Results for sheets that contain arsenic: electron affinity, band gap and ionisation energy

Each row is one of 6 sheets that contain arsenic. The columns hold the electron affinity, band gap and ionisation energy. We calculated them in GPAW with local orbitals with PBE.

| crystal | electron affinity (eV) | band gap (eV) | ionisation energy (eV) |
|---|---|---|---|
| Si2AsP | 3.580 | 1.9 | 5.4 |
| SiGeAsP | 3.668 | 1.7 | 5.4 |
| SiGe5As3P3 | 3.685 | 1.6 | 5.3 |
| Ge2AsP | 3.715 | 1.6 | 5.3 |
| Cd2AsI | 3.941 | 0.3 | 4.2 |
| Bi2As2TeSe3S2 | 4.858 | 0.4 | 5.2 |

Of all crystals here, Si2AsP has the largest band gap: 1.9 eV. Cd2AsI has the smallest band gap: 0.3 eV. In most cases a higher ionisation energy goes with a larger band gap. The 3 crystals that contain silicon have a mean band gap of 1.7 eV. For the others the mean is 0.8 eV.